Calculated values of density of states near the Fermi level and mean nearest-neighbour distance follow for 14 sheets that contain molybdenum. Method: PBEsol. Program: GPAW.

| crystal | DOS within 0.2 eV of the Fermi level (states/eV per atom) | mean nearest-neighbour distance (Å) |
|---|---|---|
| PtMoTe3Se | 0.75 | 2.61 |
| ZrMoTe2Se2 | 0.63 | 2.64 |
| ZrMoSe4 | 0.57 | 2.58 |
| HfNbMoS6 | 0.56 | 2.44 |
| TaMo3Te8 | 0.55 | 2.71 |
| TiMoS4 | 0.54 | 2.39 |
| VMoTe2Se2 | 0.49 | 2.56 |
| NbMoS4 | 0.48 | 2.41 |
| TaMo3Se8 | 0.45 | 2.53 |
| MoSnTeSe3 | 0.40 | 2.59 |
| CrMoGe2Te6 | 0.32 | 2.59 |
| TaMo3S8 | 0.31 | 2.40 |
| WMo3Te7Se | 0.30 | 2.69 |
| HfMo2TeSe5 | 0.26 | 2.56 |

The mean nearest-neighbour distance and the density of states near the Fermi level show no obvious connection here. For ZrMoSe4 and CrMoGe2Te6 the mean nearest-neighbour distance is nearly equal, 2.58 Å against 2.59 Å, whilst the density of states near the Fermi level is 0.57 states/eV per atom against 0.32 states/eV per atom. At the top of the range in density of states near the Fermi level stands PtMoTe3Se, with 0.75 states/eV per atom. At the bottom stands HfMo2TeSe5, with 0.26 states/eV per atom.